This table holds calculated formation energy and volume per atom for 11 crystals of space group R-3m that contain sulfur. The method was PBEsol, and the program was SIESTA.

| crystal | formation energy (eV/atom) | volume per atom (Å³) |
|---|---|---|
| Mg3Sn2S2 | -0.41 | 22.5 |
| HfSn3S8 | -0.75 | 23.2 |
| Ge5Se3S2 | -0.31 | 21.2 |
| Pd3Bi2S2 | -0.40 | 20.3 |
| Sn7Se5S2 | -0.50 | 26.3 |
| LiInS2 | -1.01 | 18.6 |
| CoCuS2 | -0.33 | 15.6 |
| CrCuS2 | -0.49 | 17.7 |
| Pb7Se5S2 | -0.62 | 28.2 |
| TiCuS2 | -0.95 | 17.4 |
| Sn2TeS3 | -0.35 | 26.1 |

The formation energy and the volume per atom show no clear relation in this table. Of all entries, Ge5Se3S2 shows the highest formation energy, -0.31 eV/atom. At the other end is LiInS2, with -1.01 eV/atom.